# Crystals of space group C2/m: band gaps

The table lists 10 crystals of space group C2/m together with their band gaps, calculated with revTPSS in VASP 6.6.1. All calculations use structures relaxed beforehand with PBE. The mean atomic mass given in the table is not a result of the calculations but follows directly from the chemical formula.

| crystal | band gap (eV) | mean atomic mass (u) |
|---|---|---|
| MgZnO2 | 2.004 | 30.42 |
| Y2Si2O7 | 4.989 | 31.45 |
| Sc10GaInN12 | 0.436 | 33.42 |
| Si3Ge | 0.478 | 39.22 |
| LuYSi2O7 | 4.954 | 39.28 |
| CaGa4 | 0.000 | 63.79 |
| InAg7O4 | 0.000 | 77.83 |
| CuRu | 0.000 | 82.31 |
| SbAs | 0.000 | 98.34 |
| BaPd2As2 | 0.000 | 100.00 |

Crystals with a higher mean atomic mass tend to have a smaller band gap. Of LuYSi2O7 and Sc10GaInN12, it is LuYSi2O7 that has the higher mean atomic mass (39.28 u, against 33.42 u for Sc10GaInN12). Its band gap, however, is larger: 4.954 eV against 0.436 eV. Of the crystals listed, 3 contain silicon. Their mean band gap is 3.474 eV, while that of the others is 0.349 eV.